My calculations with AM05 in SIESTA gave the formation energy, density of states near the Fermi level and volume per atom of the 6 crystals of four elements shown in the table. I added the mean atomic mass for comparison. It is taken from the formula and is not an output of the calculations. Calculations of this kind say nothing about whether all of these crystals can be made, and a few of them have only been described on paper.

```
crystal,structure,formation energy (eV/atom),mean atomic mass (u),DOS within 0.2 eV of the Fermi level (states/eV per atom),volume per atom (Å³)
Ag2PdSnO4,I-4m2,-0.56,63.11,0.345,12.8
GaIn3Bi3As,Pmm2,0.00,139.51,0.096,34.6
InB4Sb4As,R3m,0.33,72.00,0.231,20.2
TaRuPb2O6,Pmm2,-1.68,79.24,0.338,12.8
NbW2CN2,P-6m2,-0.79,83.44,0.289,10.3
BaAl2SnO6,P4/mmm,-2.40,40.60,0.248,10.8
```

There is a rough trend in the table. The crystals with a larger volume per atom usually also have a higher formation energy. An example that breaks the pattern is GaIn3Bi3As compared with InB4Sb4As. Its volume per atom (34.6 Å³) is larger than that of InB4Sb4As (20.2 Å³), and still its formation energy (0.00 eV/atom) is lower than the 0.33 eV/atom of InB4Sb4As. I found the largest volume per atom for GaIn3Bi3As, at 34.6 Å³, while the smallest belongs to NbW2CN2, at 10.3 Å³.